# Table of bulk modulus and lattice parameter a for crystals of space group Cmmm that contain nitrogen

For 10 crystals of space group Cmmm that contain nitrogen, we calculated the bulk modulus and lattice parameter a with PBEsol, using the unnamed code, and gathered the results in the table.

```
crystal      bulk modulus (GPa)  a (Å)
Y3TiN4                   193.95   6.65
Y2Sc4AlGaN8              197.42   6.49
ZrTiN                    200.78   6.95
HfTiN                    210.86   6.95
Hf3TiN4                  279.83   6.26
ZrHf3N4                  280.05   6.39
Hf3NbN4                  292.49   6.33
Hf3MoN4                  295.03   6.26
Ti3NbN4                  308.71   6.03
Ti2TaNbN4                323.12   6.08
```

Ti2TaNbN4 has the highest bulk modulus in the table, at 323.12 GPa, and Y3TiN4 the lowest, at 193.95 GPa. Here lattice parameter a and bulk modulus pull in opposite directions. Where the lattice parameter a is larger, the bulk modulus is usually lower. The trend does not hold for HfTiN and Y2Sc4AlGaN8. With 6.95 Å against 6.49 Å, HfTiN is the one whose lattice parameter a is larger, but its bulk modulus is higher (210.86 GPa against 197.42 GPa). The 3 crystals that contain niobium have a mean bulk modulus of 308.11 GPa, compared with 236.85 GPa for the rest.